Here we give the elastic constant C44, elastic constant C12, Poisson's ratio and basal-plane lattice thermal conductivity at 300 K of 7 crystals of three elements. The values come from PET-MAD-S 1.6 calculations in UPET.

| crystal | structure | C44 (GPa) | C12 (GPa) | Poisson's ratio | basal-plane lattice thermal conductivity at 300 K (W/(m K)) |
|---|---|---|---|---|---|
| ScInN2 | R3m | 39.1 | 103.09 | 0.3399 | 72 |
| ScAlN2 | P-4m2 | 87.3 | 60.37 | 0.3198 | 101 |
| GaIn5Sb6 | P3m1 | 16.6 | 32.01 | 0.2950 | 10 |
| AlInP2 | P-4m2 | 48.8 | 30.98 | 0.2806 | 38 |
| MgSiO3 | R-3c | 46.2 | 93.34 | 0.2653 | 9 |
| Sr2AsBr | R-3m | 19.6 | 19.17 | 0.2315 | 2 |
| Sr3SeS2 | P-3m1 | 39.7 | 25.84 | 0.2315 | 7 |

Crystals with a higher basal-plane lattice thermal conductivity at 300 K mostly have a higher Poisson's ratio as well. There are exceptions. Among the departures from this tendency is ScAlN2. Its basal-plane lattice thermal conductivity at 300 K of 101 W/(m K) exceeds the 72 W/(m K) of ScInN2, whereas its Poisson's ratio (0.3198) is lower than the 0.3399 found for ScInN2. The Poisson's ratio averages 0.3052 over the 3 crystals that contain indium. Over the other crystals it averages 0.2620.